Computed surface energy and mean nearest-neighbour distance for a set of films that contain phosphorus

The following table holds the surface energy and mean nearest-neighbour distance of 13 films that contain phosphorus. The values come from calculations in UPET 0.3.1 with PET-MAD-S 1.6.

| crystal | crystal structure | film | surface energy (J/m²) | mean nearest-neighbour distance (Å) |
|---|---|---|---|---|
| TaNb3AsP3(010) | Cm | 8.4 Å | 2.651 | 2.481 |
| Nb2AsP(010) | Imm2 | 5.2 Å | 2.580 | 2.518 |
| MoP(10-10) | NiAs type | 8.3 Å | 1.668 | 2.384 |
| AlGa3PN3(010) | Cm | 5.0 Å | 1.154 | 1.925 |
| Al5As4P(010) | Cm | 6.0 Å | 0.914 | 2.398 |
| AlGa4P5(100) | Imm2 | 7.8 Å | 0.904 | 2.331 |
| AlBPN(010) | Cm | 7.7 Å | 0.833 | 1.742 |
| AlBP2(100) | C2/m | 11.7 Å | 0.715 | 1.992 |
| Ga2InP3(110) | Cmc2_1 | 11.6 Å | 0.711 | 2.372 |
| In5As3P2(11-20) | R3m | 6.4 Å | 0.677 | 2.573 |
| Al2SbP(11-20) | P3m1 | 6.1 Å | 0.624 | 2.411 |
| GaInSbP(11-20) | R3m | 6.4 Å | 0.441 | 2.500 |
| Na2PS3(110) | C2/m | 16.7 Å | 0.210 | 2.294 |

The surface energy and the mean nearest-neighbour distance appear unrelated in these data. The mean nearest-neighbour distance ranges from 1.742 Å for AlBPN(010) to 2.573 Å for In5As3P2(11-20).